**Crystals with the cubic perovskite structure: band gaps**

We calculate the band gaps of 13 crystals with the cubic perovskite structure. We use revPBE and run the calculations in PySCF. The table below shows the results. All structures are first relaxed with PBE. Only then do we compute the values. Mean atomic mass is a property of the formula. It is not an output of the calculations.

```
crystal	mean atomic mass (u)	band gap (eV)
SrTiO3	36.7	1.794
BaTiO3	46.6	1.687
KTaO3	53.6	2.123
SrSnO3	50.9	0.821
HfPbO3	86.7	2.283
PbZrO3	69.3	2.213
LaAlO3	42.8	3.338
NdGaO3	52.4	0.000
TiSnO3	42.9	1.128
BaSnO3	60.8	0.215
CsPbBr3	116.0	1.928
TaAgO3	67.4	1.845
CaTiO3	27.2	1.859
```

At the top of the band gap scale stands LaAlO3, with 3.338 eV. At the bottom stands NdGaO3, with 0.000 eV. The mean atomic mass neither rises nor falls in any clear way with the band gap here. Group the crystals. Those that contain tin (3 of them) average 0.721 eV in band gap. The remaining ones average 1.907 eV. The series CaTiO3 1.859 eV, SrTiO3 1.794 eV, BaTiO3 1.687 eV changes one element down a group. The band gap shrinks at every step. TaAgO3 and CaTiO3 match closely in band gap, at 1.845 eV and 1.859 eV. In mean atomic mass they differ clearly, with 67.4 u and 27.2 u.